**Distance to the site's neighbours, maximum atomic spin moment, density of states near the Fermi level and change in volume per atom for a set of point defects in crystals that contain nickel**

Below, 12 point defects in crystals that contain nickel are listed together with their distance to the site's neighbours, maximum atomic spin moment, density of states near the Fermi level and change in volume per atom. All values were computed in the unnamed plane-wave code with PBEsol.

| crystal | crystal structure | defect | mean distance to neighbours (Å) | max. spin moment of an atom (μB) | DOS within 0.4 eV of the Fermi level (states/eV per atom) | change in volume (%) |
|---|---|---|---|---|---|---|
| FeNiPt2 | P4/mmm | 12.5% Co | 2.6484 | 3.2 | 1.0 | -0.32 |
| Al5Ni3 | C2/m | 16.7% Fe | 2.6376 | 1.5 | 0.5 | 0.16 |
| FeNi2Ge | P4/mmm | 25% Bi | 2.6330 | 2.1 | 0.9 | 5.65 |
| Co3Ni3Pt2 | Pmmm | 8.33% Pd | 2.6140 | 1.9 | 1.2 | 1.23 |
| Fe3NiPdPt | Amm2 | Co-doped, cell of 36 atoms | 2.6049 | 2.9 | 0.7 | -0.14 |
| Fe7Co4Ni3 | P4/mmm | 7.14% Zn | 2.6043 | 2.7 | 1.0 | 0.30 |
| Fe4Ni7Pt5 | Cmm2 | 10% Ir | 2.5718 | 3.0 | 1.0 | -0.31 |
| Ni5Pd2Pt | P4/mmm | 25% Fe | 2.5306 | 2.9 | 1.3 | -1.70 |
| FeCo2NiB2 | Cm | Ru-doped, cell of 36 atoms | 2.4846 | 1.9 | 1.0 | 1.26 |
| MnNi3 | Cu3Au type | Co-doped, cell of 32 atoms | 2.4716 | 3.0 | 1.2 | -0.16 |
| Ni | hcp | 2.78% Cu | 2.4632 | 0.7 | 1.6 | 0.30 |
| MnNiP | P-62m | 11.1% Pt | 2.3441 | 2.4 | 0.6 | 2.68 |

Change in volume per atom and maximum atomic spin moment are negatively correlated in this set: crystals whose change in volume per atom is larger mostly have a smaller maximum atomic spin moment. This does not apply to every pair. FeNi2Ge with 25% Bi has a larger change in volume per atom than Ni with 2.78% Cu (5.65 % and 0.30 %) and nevertheless a larger maximum atomic spin moment (2.1 μB and 0.7 μB). Separating the 5 crystals that contain platinum from the others gives mean changes in volume per atom of -0.25 % and 1.46 %, respectively. No crystal in the table exceeds the change in volume per atom of FeNi2Ge with 25% Bi (5.65 %), and none falls below that of Ni5Pd2Pt with 25% Fe (-1.70 %).